The table gives calculated values of the net spin moment per atom and density of states near the Fermi level for 11 crystals of space group P4/mmm. The calculations were done in FLEUR MaX-R8.1 with PBEsol. For the relaxation of the crystal structures, PBE was used, a different method from the one behind these values. It should be said that the mean atomic mass is taken from the formula and not from the calculations.

| crystal | net moment per atom (μB) | DOS within 0.2 eV of the Fermi level (states/eV per atom) | mean atomic mass (u) |
|---|---|---|---|
| Al2CoPt | 0.2 | 0.360 | 76.99 |
| Al2CoCu | 0.1 | 0.411 | 44.11 |
| K2FeAuH6 | 0.2 | 0.527 | 33.71 |
| FePd | 1.7 | 0.705 | 81.13 |
| MnFeNi6 | 1.2 | 0.739 | 57.87 |
| TaRuC2 | 0.1 | 0.747 | 76.51 |
| FeSn2 | 0.5 | 0.770 | 97.75 |
| MgFeCo2 | 1.2 | 0.866 | 49.50 |
| MnFe3Co2 | 2.1 | 0.868 | 56.72 |
| Fe4Co3Pt | 2.1 | 0.913 | 74.41 |
| Fe2PtRu | 1.8 | 1.653 | 101.96 |

The density of states near the Fermi level ranges from 0.360 states/eV per atom for Al2CoPt up to 1.653 states/eV per atom for Fe2PtRu. There is a general tendency for the density of states near the Fermi level and the net spin moment per atom to rise together, so a higher density of states near the Fermi level usually comes with a larger net spin moment per atom. FeSn2 departs from this tendency: its density of states near the Fermi level is higher than that of FePd (0.770 states/eV per atom against 0.705 states/eV per atom), yet its net spin moment per atom is smaller (0.5 μB against 1.7 μB). The 8 crystals that contain iron have a mean density of states near the Fermi level of 0.880 states/eV per atom, while the others have a mean density of states near the Fermi level of 0.506 states/eV per atom.